Calculated Poisson's ratio and maximum zone-centre phonon frequency without LO shift are given for 17 crystals that contain strontium. The calculations were done with PBEsol in CP2K 2026.2.

| crystal | structure | Poisson's ratio | max. phonon at Γ, no LO shift (cm⁻¹) |
|---|---|---|---|
| SrPtSn3 | I4mm | 0.3827 | 183.0 |
| Sr3Ga | Fm-3m | 0.3423 | 116.9 |
| SrAg2S2 | I4_1/amd | 0.3289 | 347.8 |
| K2SrC2O6 | R-3m | 0.3061 | 1403.1 |
| Sr2TiIrO6 | I4/m | 0.2995 | 811.6 |
| SrPtSi3 | I4mm | 0.2733 | 374.4 |
| Sr3ZnO | Pm-3m | 0.2641 | 246.0 |
| Cs5Sr2Bi3 | I4/mmm | 0.2556 | 107.5 |
| Sr3ZnO4 | Pm-3m | 0.2490 | 353.6 |
| SrPbO3 | cubic perovskite | 0.2459 | 630.7 |
| K5Sr2Bi3 | I4/mmm | 0.2449 | 126.3 |
| SrAlSn | P-6m2 | 0.2373 | 310.7 |
| SrTiO3 | cubic perovskite | 0.2347 | 554.5 |
| Sr3PCl3 | Pm-3m | 0.2336 | 224.4 |
| Sr4Sb2O | I4/mmm | 0.2235 | 322.6 |
| SrGa2 | P6/mmm | 0.2032 | 216.9 |
| SrAlSnH | P3m1 | 0.1941 | 1237.5 |

At the top of the range in Poisson's ratio stands SrPtSn3, with 0.3827. At the bottom stands SrAlSnH, with 0.1941. Between Poisson's ratio and maximum zone-centre phonon frequency without LO shift, no clear connection appears in this table.